Crystals of four elements: net spin moments per atom

Using r2SCAN in VASP 6.6.1, we obtained the net spin moments per atom of 12 crystals of four elements. The table shows them. Unlike the other columns, the mean atomic mass needs no calculation. The formula gives it.

\begin{tabular}{lrr}
\hline
crystal & mean atomic mass (u) & net moment per atom (μB) \\
\hline
MnFeCo3Ni3 (P-4m2) & 58 & 1.8 \\
MnFe2Co2Ni7 (P2/m) & 58 & 1.5 \\
MnFeNi4Pt2 (Pmmm) & 92 & 1.3 \\
FeCoRuGe (P3m1) & 72 & 1.3 \\
LaFe2BiO6 (R3) & 56 & 1.0 \\
ZrFe2PbO6 (R32) & 51 & 1.0 \\
SrMn2BiO6 (I4mm) & 50 & 0.7 \\
FeCoNi2B2 (Fmm2) & 42 & 0.7 \\
MnCu2GeTe4 (I-42m) & 96 & 0.6 \\
FeCo3Ni4B4 (Amm2) & 43 & 0.6 \\
TaFePb2O6 (C2/m) & 75 & 0.5 \\
CrFeNiPt (Pmm2) & 90 & 0.0 \\
\hline
\end{tabular}

The mean atomic mass does not follow the net spin moment per atom in any clear way here. On average, the net spin moment per atom is 1.2 μB for the 5 crystals that contain manganese. For the rest, it is 0.7 μB. The largest net spin moment per atom in the table belongs to MnFeCo3Ni3 (1.8 μB). The smallest net spin moment per atom belongs to CrFeNiPt (0.0 μB).